Calculated Debye temperature, mean nearest-neighbour distance and bulk modulus for crystals that contain nitrogen

The following table collects the Debye temperature, mean nearest-neighbour distance and bulk modulus for 14 crystals that contain nitrogen. Every entry comes from a calculation with PET-OMat-S in UPET.

| crystal | elastic Debye temperature (K) | mean nearest-neighbour distance (Å) | bulk modulus (GPa) |
|---|---|---|---|
| Zr2HfN3 (Cmmm) | 544.6 | 2.272 | 244.2 |
| NbN (rock salt) | 443.4 | 2.228 | 268.9 |
| Sc4Al2InN7 (R3m) | 741.2 | 2.193 | 198.0 |
| Hf2WMoN4 (P4mm) | 459.6 | 2.183 | 288.5 |
| TiTa2CN2 (P-3m1) | 501.1 | 2.179 | 284.0 |
| WMoN2 (P4/mmm) | 405.1 | 2.177 | 367.7 |
| Nb4CrCN4 (R3m) | 593.8 | 2.166 | 239.8 |
| ZrVN2 (Pmmn) | 664.8 | 2.141 | 244.1 |
| TiMoCN (R3m) | 682.2 | 2.128 | 271.7 |
| Al4InN5 (Immm) | 840.0 | 2.032 | 220.2 |
| TiCrN (P3m1) | 585.9 | 1.998 | 193.2 |
| Al3GaIn2N6 (Cm) | 598.1 | 1.953 | 158.8 |
| HfGe2N4 (Cc) | 499.4 | 1.868 | 142.4 |
| Cu4SeC4S3N4 (R3m) | 307.7 | 1.487 | 46.6 |

The largest mean nearest-neighbour distance in the table belongs to Zr2HfN3 (2.272 Å). The smallest belongs to Cu4SeC4S3N4 (1.487 Å). In most rows, the mean nearest-neighbour distance is larger when the bulk modulus is higher. This is a tendency rather than a strict rule.

An exception appears with TiMoCN and Sc4Al2InN7. Although TiMoCN has the higher bulk modulus (271.7 GPa against 198.0 GPa), its mean nearest-neighbour distance of 2.128 Å is smaller than the 2.193 Å of Sc4Al2InN7. The same kind of exception turns up again for WMoN2 and Zr2HfN3. Here WMoN2 has the higher bulk modulus, 367.7 GPa against 244.2 GPa for Zr2HfN3, yet its mean nearest-neighbour distance of 2.177 Å is smaller than the 2.272 Å found for Zr2HfN3. As always with such calculations, they do not show whether all of these crystals can be made, and some have only been studied on paper.